### Data for crystals that contain carbon: calculated formation energy, mean nearest-neighbour distance, extinction coefficient at 589 nm and effective hole mass

We calculated the formation energy, mean nearest-neighbour distance, extinction coefficient at 589 nm and effective hole mass of 8 crystals that contain carbon with r2SCAN. The calculations were run in VASP, and the results are collected in the table below.

| crystal | formation energy (eV/atom) | mean nearest-neighbour distance (Å) | extinction coefficient at 589 nm | hole mass (mₑ) |
|---|---|---|---|---|
| CuTeCN (P6_3mc) | 0.299 | 1.57 | 0.21 | 0.4 |
| AlGa7C6 (Pm) | 0.335 | 2.00 | 0.13 | 0.4 |
| Al3Ga5C6 (Pm) | 0.164 | 1.99 | 0.04 | 0.5 |
| Al3GaC3 (Pm) | -0.104 | 1.97 | 0.01 | 0.6 |
| Al4C3 (R-3m) | -0.286 | 1.96 | 0.00 | 0.8 |
| CuSeCN (P6_3mc) | 0.213 | 1.51 | 0.00 | 0.6 |
| CuCSN (P6_3mc) | 0.080 | 1.47 | 0.00 | 0.8 |
| SiC (zinc blende) | -0.362 | 1.89 | 0.00 | 0.5 |

As a rule, crystals with a higher extinction coefficient at 589 nm have a smaller effective hole mass, though the tendency is not strict. One exception is Al3GaC3. Its extinction coefficient at 589 nm is higher than that of SiC (0.01 against 0.00), yet its effective hole mass is larger (0.6 mₑ against 0.5 mₑ).